Table of surface energy, ionisation energy, band gap and mean nearest-neighbour distance for films that contain cadmium

9 films that contain cadmium listed. Their surface energy, ionisation energy, band gap and mean nearest-neighbour distance were calculated with PBE+D3, run in SIESTA.

```
crystal            crystal structure   film  surface energy (J/m²)  ionisation energy (eV)  band gap (eV)  mean nearest-neighbour distance (Å)
CdO(110)                 zinc blende  7.2 Å                  1.038                   5.690            0.8                               2.1649
CdHgSeS(11-20)                   R3m  6.4 Å                  0.479                   5.587            1.3                               2.5645
Cd2PI(11-20)                     R3m  8.7 Å                  0.391                   5.164            1.5                               2.5989
ZnCdTeSe(11-20)                  R3m  6.4 Å                  0.482                   5.417            1.6                               2.5631
CdHgTeS(11-20)                   R3m  4.4 Å                  0.308                   5.505            1.8                               2.5925
CdS(110)                 zinc blende  8.2 Å                  0.604                   5.917            1.9                               2.5068
Cd4SeS3(010)                      Cm  6.4 Å                  0.555                   5.885            2.1                               2.5273
CdSO4(100)                    Pmn2_1  6.6 Å                  0.625                   7.435            2.6                               1.6345
MgZn3CdSe5(11-20)                R3m  4.1 Å                  0.499                   5.936            2.7                               2.4609
```

For ionisation energy, CdSO4(100) is at the top with 7.435 eV and Cd2PI(11-20) at the bottom with 5.164 eV. Ionisation energy and mean nearest-neighbour distance tend to move in opposite directions here. There are exceptions. Compare CdS(110) and CdO(110). CdS(110) has the higher ionisation energy, 5.917 eV against 5.690 eV. But its mean nearest-neighbour distance is larger, 2.5068 Å against 2.1649 Å.